# Crystals of space group I-42m and their minimum direct gaps

For 6 crystals of space group I-42m, minimum direct gaps were calculated with the unnamed plane-wave code at the DD-r2SCANH+SOC level, and the results are collected below. These results rest on structures relaxed earlier with r2SCAN. As for the mean atomic mass, it is given by the formula rather than computed.

```
crystal,mean atomic mass (u),minimum direct gap (eV)
ZnGa2SiN4,36.12,4.5
HfZnGa2N4,54.92,4.3
ZnGa2GeN4,41.69,3.4
Zn2AlAgSe4,72.69,2.6
ZnGa2SnN4,47.45,2.2
AlAgHg2Se4,106.49,0.9
```

Ranked by minimum direct gap, ZnGa2SiN4 stands at the top with 4.5 eV and AlAgHg2Se4 at the bottom with 0.9 eV. Looking across the table, minimum direct gap tends to fall as mean atomic mass rises, although the trend is not strict. The trend does not hold for HfZnGa2N4 and ZnGa2GeN4. Although HfZnGa2N4 has the higher mean atomic mass (54.92 u against 41.69 u), its minimum direct gap is larger: 4.3 eV against 3.4 eV. With one element moving down its group, the minimum direct gap falls throughout: ZnGa2SiN4 4.5 eV, ZnGa2GeN4 3.4 eV, ZnGa2SnN4 2.2 eV.